For 8 crystals of four elements, the effective electron mass and minimum direct gap were computed with r2SCAN+rVV10 using VASP, and the results are collected in the following table. These calculations start from structures relaxed with a different method, PBE. Unlike the other columns, the mean atomic mass is obtained directly from the composition.

```
crystal             electron mass (mₑ)  mean atomic mass (u)  minimum direct gap (eV)
Y6ScInN8 (C2/m)                  0.293                  50.3                      1.1
ZrTiGe2O6 (Amm2)                 0.401                  38.0                      1.8
YAlGa2N4 (Pm)                    0.219                  38.9                      2.4
CdSi2SnO7 (C2)                   0.366                  36.3                      3.3
LuAl2BiO6 (P4/mmm)               0.426                  53.4                      3.4
LaScAl2O6 (I-42m)                1.311                  33.4                      3.5
LaYAl2O6 (P4/mmm)                0.521                  37.8                      3.7
NaLaW2O8 (I-4)                   1.797                  54.8                      4.5
```

A broad positive relation between effective electron mass and minimum direct gap is observed: a larger effective electron mass mostly goes with a larger minimum direct gap. This does not hold for Y6ScInN8 compared with YAlGa2N4. With a larger effective electron mass, 0.293 mₑ versus 0.219 mₑ, Y6ScInN8 nonetheless has a smaller minimum direct gap, 1.1 eV versus 2.4 eV. For the subset of 3 crystals that contain lanthanum, the average minimum direct gap amounts to 3.9 eV, whereas the other crystals average 2.4 eV. Of the crystals listed, NaLaW2O8 has the largest minimum direct gap, 4.5 eV, and Y6ScInN8 has the smallest minimum direct gap, 1.1 eV.